In the unnamed code, with PBE, the distance to the site's neighbours, density of states near the Fermi level and substitution energy were calculated for 6 palladium-doped crystals that contain platinum, and the table reports the results.

```
crystal    crystal structure                      defect  mean distance to neighbours (Å)  DOS within 0.4 eV of the Fermi level (states/eV per atom)  substitution energy (eV)
Au3Pt5                I4/mmm  Pd-doped, cell of 32 atoms                           2.8307                                                        1.0                     -0.26
Pt                       fcc  Pd-doped, cell of 27 atoms                           2.8012                                                        1.5                     -0.11
NiPtSi2               Pmc2_1  Pd-doped, cell of 32 atoms                           2.6212                                                        0.3                      0.09
Cu6PtAs                Fm-3m  Pd-doped, cell of 32 atoms                           2.6488                                                        0.3                      0.21
Al3CoNiPt               C2/m  Pd-doped, cell of 24 atoms                           2.7486                                                        0.5                      0.26
Pt2Si3              P6_3/mmc  Pd-doped, cell of 30 atoms                           2.5577                                                        0.3                      0.56
```

Crystals with a higher density of states near the Fermi level mostly have a larger distance to the site's neighbours as well. With a density of states near the Fermi level of 1.5 states/eV per atom, Pd-doped Pt exceeds Pd-doped Au3Pt5 (1.0 states/eV per atom) in this respect, yet the distance to the site's neighbours of Pd-doped Pt, 2.8012 Å, is smaller than that of Pd-doped Au3Pt5, 2.8307 Å.

Here every defect is neutral, and atoms are exchanged with the pure elements when the energies are computed.